**Net spin moments per atom across crystals that contain oxygen**

The following table gives net spin moments per atom for 11 crystals that contain oxygen. The values were obtained from r2SCAN calculations performed with VASP 6.6.1. Prior to these calculations, all structures were relaxed using PBEsol. The mean atomic mass is not a calculated result but follows directly from the chemical formula.

| crystal | mean atomic mass (u) | net moment per atom (μB) |
|---|---|---|
| Ti3VO8 (Cmmm) | 26.9 | 0.08 |
| NaLiTa3MnO8 (R3m) | 54.0 | 0.14 |
| NaCrO2 (R-3m) | 26.7 | 0.75 |
| BaSrCr2O6 (Fm-3m) | 42.5 | 0.00 |
| Li2CoGeO4 (P2/m) | 26.2 | 0.38 |
| LiFeSO (P4/nmm) | 27.7 | 1.25 |
| Sr2MnFeO6 (P4/mmm) | 38.2 | 0.70 |
| Ba2TaFeO6 (Fm-3m) | 60.7 | 0.50 |
| Na2NiO2 (I4/mmm) | 27.3 | 0.40 |
| Nd2O3 (P-3m1) | 67.3 | 1.20 |
| NiWO4 (P2/c) | 51.1 | 0.33 |

Among the crystals listed, LiFeSO has the largest net spin moment per atom (1.25 μB) and BaSrCr2O6 the smallest (0.00 μB). Within this set, the net spin moment per atom shows no consistent dependence on the mean atomic mass. A mean net spin moment per atom of 0.82 μB is found for the 3 entries that contain iron, as against 0.41 μB for the others.